# Computed density of states near the Fermi level, work function and surface energy, films with (001) faces

The table gives density of states near the Fermi level, work function and surface energy for 6 films with (001) faces, calculated with LDA in VASP.

| crystal | crystal structure | film | DOS within 0.2 eV of the Fermi level (states/eV per atom) | work function (eV) | surface energy (J/m²) |
|---|---|---|---|---|---|
| AgW2(001) | Fmmm | 13.9 Å | 0.8 | 5.911 | 4.149 |
| RhRu2(001) | C2/c | 6.4 Å | 1.4 | 5.440 | 3.027 |
| Ag2PdSn(001) | Pmmn | 10.3 Å | 0.3 | 4.854 | 1.097 |
| VO2(001) | rutile | 6.8 Å | 0.7 | 4.736 | 1.666 |
| Al5Ag(001) | P2/m | 6.9 Å | 0.5 | 4.228 | 0.949 |
| Ta3Nb2(001) | C2/m | 15.4 Å | 1.1 | 4.005 | 2.693 |

Of the crystals listed, AgW2(001) has the highest surface energy (4.149 J/m²). The lowest belongs to Al5Ag(001) (0.949 J/m²). The surface energy and the density of states near the Fermi level broadly rise together in this table. Not every pair follows the tendency. AgW2(001) has a higher surface energy than RhRu2(001) (4.149 J/m² and 3.027 J/m²), but its density of states near the Fermi level is lower (0.8 states/eV per atom and 1.4 states/eV per atom).